For 11 crystals of space group I4_1/amd we list here the density, phonon-limited resistivity at 300 K and density of states near the Fermi level, which were obtained from calculations with r2SCAN, carried out in the unnamed code.

```
crystal  density (g/cm³)  resistivity from phonons at 300 K (μΩ cm)  DOS within 0.2 eV of the Fermi level (states/eV per atom)
Sc2N                3.60                                      97.11                                                      0.935
LaGa2               6.47                                      66.49                                                      0.604
Sc2O                3.78                                      53.35                                                      0.579
MoB2                7.51                                      32.65                                                      0.410
TiAl                3.83                                      26.06                                                      0.481
NbAl                5.93                                      22.69                                                      0.523
LaSi2               4.94                                      20.96                                                      0.430
Sn                  7.15                                      10.92                                                      0.442
NbB2                6.88                                       9.46                                                      0.320
TaB2               12.32                                       9.16                                                      0.290
Si                  3.06                                       7.73                                                      0.331
```

The density of states near the Fermi level and the phonon-limited resistivity at 300 K tend to go together: where the density of states near the Fermi level is higher, the phonon-limited resistivity at 300 K is mostly higher as well. The tendency does not hold everywhere. Compared with MoB2, NbAl has the higher density of states near the Fermi level (0.523 states/eV per atom against 0.410 states/eV per atom) but a phonon-limited resistivity at 300 K that is lower, 22.69 μΩ cm against 32.65 μΩ cm. Of the crystals listed, Sc2N has the highest phonon-limited resistivity at 300 K, 97.11 μΩ cm, and Si the lowest, at 7.73 μΩ cm.